The following data cover 7 crystals that contain oxygen. For each, the table gives the band gap, density and volume per atom, calculated with PBE in VASP.

| crystal | band gap (eV) | density (g/cm³) | volume per atom (Å³) |
|---|---|---|---|
| Tl2O3 (R-3c) | 0.000 | 10.07 | 15.1 |
| LaAl2BiO6 (P4/nbm) | 2.873 | 7.46 | 11.1 |
| BaRuSO2 (P4/mmm) | 0.000 | 6.11 | 16.4 |
| La2ScTiO6 (P4/mmm) | 0.000 | 5.97 | 13.0 |
| TiSnO3 (R-3) | 1.569 | 4.17 | 17.1 |
| TiSi3O8 (P2/m) | 1.181 | 4.14 | 8.7 |
| ZrSi2O6 (C2) | 5.158 | 2.75 | 16.4 |

Sorting the table by the density leaves the volume per atom without any clear pattern. Mean atomic mass divided by volume per atom gives the density. With u and Å³ as units, the factor 1.6605 turns this into g/cm³. Although the density of TiSnO3 (4.17 g/cm³) is close to that of TiSi3O8 (4.14 g/cm³), their volumes per atom are well apart, at 17.1 Å³ and 8.7 Å³. Among these crystals the volume per atom is largest for TiSnO3 and smallest for TiSi3O8, with values of 17.1 Å³ and 8.7 Å³.

Measured band gaps are usually larger than those calculated with PBE. Calculated volumes at the PBE level are usually slightly above measured values, and the densities therefore slightly below.